# Computed maximum zone-centre phonon frequency without LO shift, volume per atom and minimum optical phonon frequency of crystals that contain tantalum

Below are SevenNet-0 values of maximum zone-centre phonon frequency without LO shift, volume per atom and minimum optical phonon frequency for 8 crystals that contain tantalum, obtained with SevenNet 0.13.0.

```
crystal     structure  max. phonon at Γ, no LO shift (cm⁻¹)  volume per atom (Å³)  min. optical phonon at Γ (cm⁻¹)
TiTaCo3Ru3      P-4m2                                208.90                  13.3                             78.3
TiTaNbCo9        Amm2                                242.23                  11.9                             71.6
TaMnAlPt        F-43m                                294.55                  14.7                            111.3
TaNbAs2P2          Cm                                323.65                  17.5                             52.5
TaVS5            Amm2                                482.44                  23.5                           −324.3
TiTaPb2O6      P4/mmm                                555.85                  13.2                            −41.0
HfTaO4         P2_1/c                                560.63                  12.4                            −32.8
NaLiTa2O6        Pmm2                                846.27                  12.7                             69.3
```

TaVS5 has the largest volume per atom (23.5 Å³), TiTaNbCo9 the smallest (11.9 Å³). The minimum optical phonon frequency appears unrelated to the volume per atom within this set. Crystals that contain oxygen (3 in total) average 12.8 Å³ in volume per atom, the others 16.2 Å³.

In the phonon table, a negative frequency stands for an imaginary one, which shows that the structure is not stable in this form.